For 11 crystals that contain caesium we have calculated the band gap and density with PBEsol, using CP2K, and the results are collected in the following table.

| crystal | structure | band gap (eV) | density (g/cm³) |
|---|---|---|---|
| CsSnI3 | cubic perovskite | 0.245 | 4.323 |
| CsRb3Au7Sn2 | R3m | 0.000 | 8.335 |
| Cs3Bi2Br9 | P-3m1 | 2.345 | 4.695 |
| CsRbAgBiF6 | F-43m | 2.297 | 5.301 |
| CsGaTeSe | Pmm2 | 0.000 | 4.447 |
| CsNaI2 | P-3m1 | 3.262 | 3.863 |
| Cs2K3NaTeO2 | P-4m2 | 0.146 | 2.970 |
| Cs2NaLaCl6 | Fm-3m | 5.113 | 3.245 |
| CsPH2O4 | P2_1/m | 5.182 | 3.259 |
| CsAgF3 | I4/mcm | 0.000 | 5.697 |
| Cs3RbAu7Sn2 | R3m | 0.000 | 8.601 |

The 3 crystals that contain tin have a mean band gap of 0.082 eV, the others one of 2.293 eV. The density tends to run against the band gap. Crystals whose band gap is larger mostly show a lower density, though not in every case. Compare Cs3Bi2Br9 with Cs2K3NaTeO2. The band gap is 2.345 eV for Cs3Bi2Br9 and 0.146 eV for Cs2K3NaTeO2, so that of Cs3Bi2Br9 is larger. Even so, the density of Cs3Bi2Br9, 4.695 g/cm³, is higher than that of Cs2K3NaTeO2, 2.970 g/cm³. CsRbAgBiF6 and CsGaTeSe also do not follow the tendency. With 2.297 eV, the band gap of CsRbAgBiF6 is larger than the 0.000 eV of CsGaTeSe, while the density of CsRbAgBiF6, 5.301 g/cm³, is higher than that of CsGaTeSe, 4.447 g/cm³.

The band gaps here come from PBEsol, which usually gives values smaller than measured ones. Calculations of this kind do not show whether all of these crystals can be made, and some of them exist only on paper.